# Mean nearest-neighbour distance and surface energy of films with (010) faces that contain silicon

The table lists 8 films with (010) faces that contain silicon. For each, it gives the mean nearest-neighbour distance and surface energy. All values were calculated with PET-OMAD-S in UPET.

```
crystal,crystal structure,film,mean nearest-neighbour distance (Å),surface energy (J/m²)
NbIrSi(010),Pnma,7.6 Å,2.443,2.9
ZrTiSi2(010),P2_1/m,3.7 Å,2.497,2.0
PdSi(010),Pnma,10.4 Å,2.400,1.5
LaSi(010),Pnma,5.9 Å,2.754,0.9
TiWSi2(010),P-6m2,4.5 Å,2.508,2.2
Si5SnC2(010),Cm,7.1 Å,2.006,1.2
NiSi(010),Pmmn,6.5 Å,2.299,1.9
SiO2(010),Pna2_1,7.1 Å,1.585,2.0
```

Sort the crystals by mean nearest-neighbour distance. The surface energy then shows no clear order. Compare NbIrSi(010) with PdSi(010). The mean nearest-neighbour distance is almost equal, 2.443 Å against 2.400 Å. The surface energy is not: 2.9 J/m² against 1.5 J/m². Among these crystals, NbIrSi(010) has the highest surface energy. LaSi(010) has the lowest one.